We calculated the gap between filled and empty levels and maximum shift of a host atom of 18 oxygen interstitials with PBE, using VASP. The table shows the results.

\begin{tabular}{lrrrr}
\hline
crystal & crystal structure & defect & gap between filled and empty levels (eV) & max. shift of a host atom (Å) \\
\hline
Cu2ZnSnSe4 & I-42m & O interstitial, cell of 33 atoms & 0.00 & 0.47 \\
YbMg2Bi2 & P-3m1 & O interstitial, −1.2\% biaxial strain in the (0001) plane, cell of 31 atoms & 0.00 & 0.79 \\
Si5Ge6Sn & Pm & O interstitial, cell of 25 atoms & 0.03 & 0.46 \\
MgMn3F8 & Immm & O interstitial, cell of 25 atoms & 0.08 & 1.47 \\
Sn3N4 & P6\_3/m & O interstitial, cell of 29 atoms & 0.14 & 0.58 \\
SrHfO3 & cubic perovskite & O interstitial, cell of 41 atoms & 0.42 & 0.39 \\
Li6MoGeO8 & P2 & O interstitial, cell of 33 atoms & 1.24 & 0.65 \\
KInS2 & R-3m & O interstitial, cell of 29 atoms & 1.62 & 0.25 \\
Cs3Sb2Cl9 & P321 & O interstitial, cell of 29 atoms & 1.89 & 0.78 \\
AlInO3 & R3c & O interstitial, cell of 41 atoms & 2.06 & 0.50 \\
MgCdW2O8 & P2 & O interstitial, cell of 25 atoms & 2.44 & 0.51 \\
Al2SiO5 & Pnnm & O interstitial, cell of 33 atoms & 2.97 & 0.29 \\
Ba2LaNbO6 & C2/m & O interstitial, cell of 31 atoms & 3.05 & 0.84 \\
TaInSi2O8 & I-4m2 & O interstitial, cell of 37 atoms & 3.07 & 0.48 \\
MgO & wurtzite & O interstitial, cell of 37 atoms & 3.22 & 0.74 \\
CsRbGeF6 & F-43m & O interstitial, cell of 37 atoms & 3.49 & 1.04 \\
Si3GeO8 & Cmmm & O interstitial, cell of 25 atoms & 3.51 & 0.69 \\
SiO2 & P4\_2/mnm & O interstitial, cell of 25 atoms & 5.01 & 0.58 \\
\hline
\end{tabular}

Grouping the crystals shows that the 3 which contain tin reach a mean gap between filled and empty levels of 0.06 eV, against 2.27 eV for the others. Comparing the gap between filled and empty levels with the maximum shift of a host atom across the table reveals no clear pattern.